### Calculated distance to the site's neighbours and substitution energy of boron-doped crystals

Using UPET 0.3.1 at the PET-OMat-S+D3(BJ) level, the distance to the site's neighbours and substitution energy were computed for 9 boron-doped crystals, and the table below reports them.

| crystal | crystal structure | defect | mean distance to neighbours (Å) | substitution energy (eV) |
|---|---|---|---|---|
| Mg2ZnCdO4 | Pmm2 | B-doped, cell of 32 atoms | 1.8911 | 0.3 |
| GeO2 | P3_121 | B-doped, cell of 27 atoms | 1.4870 | 0.5 |
| Si5SnC6 | Cm | B-doped, cell of 24 atoms | 1.9849 | 1.5 |
| ZnSnP2 | I-42d | B-doped, cell of 40 atoms | 2.0305 | 0.7 |
| Si4SnC5 | P3m1 | B-doped, cell of 30 atoms | 1.9612 | 1.5 |
| Li2SiO3 | Cmc2_1 | B-doped, cell of 36 atoms | 1.4918 | 3.3 |
| C | – | B-doped, sheet, cell of 32 atoms | 1.4904 | 1.0 |
| ZnGeO3 | R-3 | B-doped, cell of 40 atoms | 1.4165 | 0.1 |
| Si2GeO6 | C2 | B-doped, cell of 36 atoms | 1.4831 | 3.5 |

The substitution energy gives little indication of the distance to the site's neighbours here, since the two do not follow each other in any clear way. A mean distance to the site's neighbours of 1.9922 Å is found for the 3 crystals that contain tin, and one of 1.5433 Å for the remaining crystals.